Calculated volume per atom, density and band gap for crystals that contain selenium

I calculated the volume per atom, density and band gap of 9 crystals that contain selenium with PBE. The program used was the unnamed code. The results are collected in the table. The band gaps here come from PBE. Such band gaps are usually smaller than the measured ones. With PBE, volumes tend to be slightly too large. The densities then tend to be slightly too small.

```
crystal   structure  volume per atom (Å³)  density (g/cm³)  band gap (eV)
Mg3SeS2        Fmmm                  28.5             2.10           0.00
Be4B2Se      P6/mmm                  15.1             2.14           0.00
Be2Se        I4/mmm                  22.6             2.37           0.68
Cd4SeS3       P-43m                  26.9             4.82           0.87
Mg2CdSe3      P-3m1                  21.9             5.04           0.88
CdSe            R3m                  29.7             5.34           0.48
TaSe2F       P4/mmm                  25.6             5.80           0.00
GeSn5Se6      P-3m1                  26.8             5.89           0.43
CdHg2Se3       P3m1                  30.4             6.84           0.00
```

The 4 crystals that contain cadmium have a mean band gap of 0.56 eV. The other crystals have a mean band gap of 0.22 eV. I could not find a clear trend between the band gap and the volume per atom in this table.